Point defects in crystals that contain cobalt: calculated distance to the site's neighbours and change in volume per atom

What follows is a table of 13 point defects in crystals that contain cobalt with their distance to the site's neighbours and change in volume per atom, each value calculated with EAM in LAMMPS 22 Jul 2025.

```
crystal    crystal structure                                           defect  mean distance to neighbours (Å)  change in volume (%)
Co5PdPt4              P4/mmm                                           25% Au                            2.690                   1.8
CoCu3                   Cmcm                                         8.33% Au                            2.594                   2.6
Co5Pd                  P-6m2                                            5% Fe                            2.575                   0.1
CoCu                    R-3m                                         12.5% Al                            2.567                   2.4
Co2NiCu3               P-3m1                                         12.5% Pd                            2.557                   1.7
Fe2CoNi                 Pmmm                                         12.5% Pt                            2.547                   0.2
FeCo3                 P4/mmm                       Pt-doped, cell of 32 atoms                            2.543                   0.5
Fe3Co2Ni7               Pmm2                                         7.14% Pt                            2.529                   0.5
Fe5Co2                  Fmmm  25% Pt, +1.2% biaxial strain in the (001) plane                            2.495                   0.2
Fe7Co                  Im-3m                       Pt-doped, cell of 32 atoms                            2.489                  -0.3
Fe3Co2Ni              P4/mmm                                         11.1% Pt                            2.487                  -0.1
Fe3Co                   R-3m                                           20% Ni                            2.468                   0.2
TaCo2            cubic Laves                       Ni-doped, cell of 24 atoms                            2.392                  -0.2
```

- Co5PdPt4 with 25% Au comes out with the largest distance to the site's neighbours in the table (2.690 Å), and Ni-doped TaCo2 with the smallest distance to the site's neighbours (2.392 Å).
- The change in volume per atom and the distance to the site's neighbours broadly go together here, so that a larger change in volume per atom usually comes with a larger distance to the site's neighbours.
- Fe3Co2Ni7 with 7.14% Pt and Co5Pd with 5% Fe go against the trend. With a change in volume per atom of 0.5 %, Fe3Co2Ni7 with 7.14% Pt lies above Co5Pd with 5% Fe at 0.1 %, while its distance to the site's neighbours is smaller, at 2.529 Å against 2.575 Å.